## Calculated defect formation energy, outward shift of the neighbours and maximum shift of a host atom for oxygen vacancies

I ran PBEsol calculations in VASP for 10 oxygen vacancies and collected their defect formation energy, outward shift of the neighbours and maximum shift of a host atom in the table below.

```
crystal,crystal structure,defect,defect formation energy (eV),mean outward shift of neighbours (Å),max. shift of a host atom (Å)
TiSnPb2O6,Amm2,"O vacancy (site 2 of 5), cell of 29 atoms",3.1,-0.236,0.6
ZrHfSiGeO8,I-4m2,"O vacancy (next to 1 Si), cell of 35 atoms",5.7,-0.225,0.2
ZnHgSeSO8,Pm,"O vacancy (site 3 of 6), cell of 23 atoms",2.5,-0.191,0.3
RuBiO3,R3c,"O vacancy, cell of 29 atoms",3.1,-0.180,0.5
ScInSi2O7,C2,"O vacancy (site 4 of 4), cell of 32 atoms",5.3,-0.167,0.3
Ga4GeO8,C2/m,"O vacancy (next to 1 Ga and 2 Ge), cell of 25 atoms",4.3,-0.105,0.3
Zr3HfO8,Pmm2,"O vacancy (site 4 of 6), cell of 23 atoms",6.0,-0.067,0.1
SiGeSn2O8,Immm,"O vacancy (next to 1 Si and 2 Sn), cell of 23 atoms",4.0,-0.065,0.2
ReO3,ReO3 type,"O vacancy, cell of 31 atoms",2.2,0.019,0.1
La2SeO2,P-3m1,"O vacancy, cell of 29 atoms",6.4,0.107,0.1
```

As a rule in this table, a larger outward shift of the neighbours goes together with a smaller maximum shift of a host atom. The O vacancy in ScInSi2O7 and the O vacancy in ZrHfSiGeO8 go against this. The O vacancy in ScInSi2O7 has the larger outward shift of the neighbours of the two, −0.167 Å compared with −0.225 Å, but its maximum shift of a host atom, 0.3 Å, is larger than the 0.2 Å of the O vacancy in ZrHfSiGeO8. I get the largest outward shift of the neighbours for the O vacancy in La2SeO2, at 0.107 Å, and the smallest outward shift of the neighbours for the O vacancy in TiSnPb2O6, at −0.236 Å.